Here we gather the calculated ionisation energy and band gap of 16 films that contain sulfur. Every value was obtained with r2SCAN using the unnamed plane-wave code. Before these calculations, the crystal structures had been relaxed with a different method, namely PBE.

```
crystal            crystal structure    film  ionisation energy (eV)  band gap (eV)
MgZn3Se2S2(11-20)               P3m1   6.0 Å                     6.2           2.90
CdS(10-10)                  wurtzite   7.3 Å                     6.2           1.99
CdHgS2(11-20)                   P3m1   6.3 Å                     6.2           1.95
ZnS(10-10)                    P6_3mc  10.0 Å                     6.1           2.37
ZnCd3Se2S2(010)                   Cm  10.4 Å                     6.1           1.87
Cd3TeS2(11-20)                 P-3m1   4.0 Å                     6.0           2.30
Cd6TeSe2S3(10-10)               P31m  19.5 Å                     5.9           1.41
Zn4Te2SeS(010)                    Cm  10.4 Å                     5.7           2.23
Ag4GeCS6(010)                     Cm  11.8 Å                     5.7           0.89
CdPbSeS(11-20)                   R3m   4.2 Å                     5.5           2.23
NaNdS2(11-20)                   R-3m   4.1 Å                     5.2           1.65
Pb6Te2SeS3(100)                 C2/m  13.2 Å                     4.9           1.21
Pb4TeSeS2(11-20)                 R3m   6.6 Å                     4.8           0.87
Sn4PbTe2S3(11-20)                R3m   8.6 Å                     4.7           1.14
Pb3Se2S(001)                    Immm  19.6 Å                     4.7           0.57
Pb4SeS3(11-20)                  R-3m  10.7 Å                     4.6           0.43
```

If we separate out the 6 crystals that contain lead, their mean ionisation energy is 4.9 eV, while the others average 5.9 eV. If we order the crystals by ionisation energy, we see that those with a higher ionisation energy mostly also have a larger band gap, though not in every case. CdHgS2(11-20) and Cd3TeS2(11-20) run against this tendency. CdHgS2(11-20) has the higher ionisation energy (6.2 eV against 6.0 eV), while its band gap of 1.95 eV is smaller than the 2.30 eV of Cd3TeS2(11-20). Likewise, ZnCd3Se2S2(010) has a higher ionisation energy than Zn4Te2SeS(010), at 6.1 eV compared with 5.7 eV, and yet the band gap of ZnCd3Se2S2(010) (1.87 eV) is smaller than that of Zn4Te2SeS(010) (2.23 eV).